## Record of minimum direct gaps for crystals that contain nitrogen

For 7 crystals that contain nitrogen, the minimum direct gaps were calculated with LDA using FLEUR. The results are tabulated below. The calculations started from structures already relaxed with PBE. Mean atomic mass was not a result of the runs. It was worked out from each formula.

```
crystal	mean atomic mass (u)	minimum direct gap (eV)
Sn3N4 (Fd-3m)	58.88	0.2
Sc3InN4 (Pm-3m)	38.21	0.6
SrZrN2 (R-3m)	51.71	0.7
Al2InN3 (P3m1)	35.13	1.1
Sc4In3N7 (R3m)	44.45	1.3
YInN2 (C2/m)	57.94	0.4
LiMgN (half-Heusler)	15.08	2.4
```

LiMgN came out with the largest minimum direct gap (2.4 eV), while Sn3N4 had the smallest minimum direct gap (0.2 eV). A higher mean atomic mass tended to go with a smaller minimum direct gap in this table. Against this tendency, the minimum direct gap of SrZrN2 (0.7 eV) was larger than that of Sc3InN4 (0.6 eV), even though SrZrN2 had the higher mean atomic mass (51.71 u against 38.21 u).